## Exercise: elastic constants C11 of crystals of space group R3

The elastic constants C11 of 11 crystals of space group R3 are given below. These values come from calculations with MACE-MPA-0 in MACE. The mean atomic masses require no calculation. They are taken from the formulas.

```json
[
  {"crystal": "Mg4SiGeSn2O12", "mean atomic mass (u)": 31, "C11 (GPa)": 331},
  {"crystal": "Ni8Si7Ge", "mean atomic mass (u)": 46, "C11 (GPa)": 272},
  {"crystal": "ZnCdGeSnO6", "mean atomic mass (u)": 47, "C11 (GPa)": 258},
  {"crystal": "MgZnCd2Sn4O12", "mean atomic mass (u)": 49, "C11 (GPa)": 254},
  {"crystal": "La2LuAlO6", "mean atomic mass (u)": 58, "C11 (GPa)": 233},
  {"crystal": "NaZr2BiO6", "mean atomic mass (u)": 51, "C11 (GPa)": 206},
  {"crystal": "Li2TaNbO6", "mean atomic mass (u)": 38, "C11 (GPa)": 197},
  {"crystal": "La2GaInO6", "mean atomic mass (u)": 56, "C11 (GPa)": 197},
  {"crystal": "Ti2AgSbO6", "mean atomic mass (u)": 42, "C11 (GPa)": 145},
  {"crystal": "ZnCd5Se4S2", "mean atomic mass (u)": 84, "C11 (GPa)": 66},
  {"crystal": "VAlCo2O6", "mean atomic mass (u)": 29, "C11 (GPa)": 10}
]
```

The highest elastic constant C11 in the table belongs to Mg4SiGeSn2O12, at 331 GPa. The lowest belongs to VAlCo2O6, at 10 GPa. Plotting the elastic constant C11 against the mean atomic mass would give a scattered picture. In this table the two show no clear connection.